The table below lists the band gap, volume per atom and formation energy of 15 crystals of space group P1, calculated with PBE in VASP. The calculations say nothing about whether each of these crystals can be made. Some of them have so far existed only on paper.

| crystal | band gap (eV) | volume per atom (Å³) | formation energy (eV/atom) |
|---|---|---|---|
| Mg3ZnSi4N8 | 3.598 | 10.767 | -1.09 |
| MgZnSiGeN4 | 2.788 | 11.282 | -0.68 |
| Mg3Si2Ge2SnN8 | 1.820 | 12.166 | -0.61 |
| ZnCuPd2Ir4B4 | 0.000 | 12.422 | -0.27 |
| YScSiGeO7 | 4.513 | 12.981 | -2.89 |
| Sc5Ga2InN8 | 1.427 | 13.503 | -1.11 |
| Si2GeSn3O12 | 2.471 | 16.057 | -1.85 |
| ScAlGaBP4 | 0.845 | 19.298 | -0.39 |
| Si10Ge5Sn | 0.452 | 22.338 | 0.05 |
| Li2AsPSe4 | 0.648 | 22.401 | -0.54 |
| Pd4BiAs2PBr4 | 0.000 | 24.069 | -0.21 |
| In5AsP3N | 0.000 | 24.583 | -0.10 |
| In6Sb2As2PN | 0.000 | 28.267 | -0.06 |
| AlIn4SbAs4 | 0.000 | 29.538 | -0.25 |
| Te7Se2 | 0.312 | 33.362 | 0.00 |

Crystals with a higher formation energy tend to have a smaller band gap. One exception is Si10Ge5Sn, whose formation energy of 0.05 eV/atom is higher than the -0.27 eV/atom of ZnCuPd2Ir4B4, whilst its band gap, 0.452 eV, is larger than 0.000 eV. Mg3ZnSi4N8 (formation energy -1.09 eV/atom, band gap 3.598 eV) and Sc5Ga2InN8 (formation energy -1.11 eV/atom, band gap 1.427 eV) show that two crystals with nearly equal formation energy can differ clearly in band gap. Of all crystals in the table, Si10Ge5Sn has the highest formation energy (0.05 eV/atom), and YScSiGeO7 has the lowest formation energy (-2.89 eV/atom).